Density of states near the Fermi level, Fermi velocity and volume per atom of crystals of space group I-4m2

We calculated the density of states near the Fermi level, Fermi velocity and volume per atom of 10 crystals of space group I-4m2 with r2SCAN, using the unnamed plane-wave code, and collected the results in the table. The mean atomic mass is not a calculated result. It follows directly from the formula.

| crystal | DOS within 0.2 eV of the Fermi level (states/eV per atom) | mean Fermi velocity (×10⁵ m/s) | volume per atom (Å³) | mean atomic mass (u) |
|---|---|---|---|---|
| Cu2AgIr | 0.597 | 2.85 | 13.66 | 106.80 |
| NbAl2Ru | 0.477 | 4.12 | 15.14 | 61.98 |
| TiAl2Ag | 0.724 | 4.12 | 16.21 | 52.43 |
| InNiAu2 | 0.449 | 7.05 | 16.42 | 141.86 |
| TiNbAl2 | 0.632 | 3.55 | 16.46 | 48.68 |
| SiGe | 0.342 | 13.63 | 16.91 | 50.36 |
| PtGe | 0.489 | 7.72 | 17.02 | 133.86 |
| GaGe | 0.416 | 11.87 | 18.44 | 71.18 |
| GePb | 0.475 | 12.01 | 25.63 | 139.91 |
| TlAgTe2 | 0.360 | 8.52 | 29.97 | 141.86 |

Crystals with a higher Fermi velocity mostly have a larger volume per atom as well. One pair that goes against it is SiGe (Fermi velocity 13.63 ×10⁵ m/s, volume per atom 16.91 Å³) and TlAgTe2 (Fermi velocity 8.52 ×10⁵ m/s, volume per atom 29.97 Å³). SiGe has the higher Fermi velocity, yet its volume per atom is smaller. For GaGe the Fermi velocity is 11.87 ×10⁵ m/s and the volume per atom 18.44 Å³. For GePb these are 12.01 ×10⁵ m/s and 25.63 Å³: nearly the same Fermi velocity, clearly different volume per atom. Among these crystals, Cu2AgIr has the smallest volume per atom (13.66 Å³) and TlAgTe2 the largest (29.97 Å³).